### Mean nearest-neighbour distance, shear modulus and elastic constant C44 computed for crystals that contain selenium

Using the unnamed code at the rVV10 level, we obtain the mean nearest-neighbour distance, shear modulus and elastic constant C44 for 7 crystals that contain selenium. The table below summarizes them.

```json
[
  {"crystal": "Al2Cd2Se5 (P-3m1)", "mean nearest-neighbour distance (Å)": 2.54, "shear modulus (GPa)": 18, "C44 (GPa)": 12.2},
  {"crystal": "WMoSe4 (P-6m2)", "mean nearest-neighbour distance (Å)": 2.57, "shear modulus (GPa)": 32, "C44 (GPa)": 14.1},
  {"crystal": "HfSnSe2S2 (P3m1)", "mean nearest-neighbour distance (Å)": 2.65, "shear modulus (GPa)": 21, "C44 (GPa)": 8.5},
  {"crystal": "PtSn3Se8 (P-3m1)", "mean nearest-neighbour distance (Å)": 2.73, "shear modulus (GPa)": 18, "C44 (GPa)": 10.2},
  {"crystal": "ZnPbTeSe (R3m)", "mean nearest-neighbour distance (Å)": 2.74, "shear modulus (GPa)": 10, "C44 (GPa)": 5.5},
  {"crystal": "Sc2Te2Se (R-3m)", "mean nearest-neighbour distance (Å)": 2.86, "shear modulus (GPa)": 21, "C44 (GPa)": 14.2},
  {"crystal": "Zr4Te7Se (P3m1)", "mean nearest-neighbour distance (Å)": 2.92, "shear modulus (GPa)": 13, "C44 (GPa)": 5.4}
]
```

The shear modulus spans a range from 10 GPa for ZnPbTeSe to 32 GPa for WMoSe4. Crystals with a higher shear modulus mostly have a higher elastic constant C44 as well.

HfSnSe2S2 and Al2Cd2Se5 depart from the trend. With a shear modulus of 21 GPa, HfSnSe2S2 exceeds Al2Cd2Se5 (18 GPa), yet the elastic constant C44 of HfSnSe2S2, 8.5 GPa, is lower than that of Al2Cd2Se5, 12.2 GPa. Averaged over the 3 crystals that contain tellurium, the shear modulus is 15 GPa. For the rest of the table it is 22 GPa.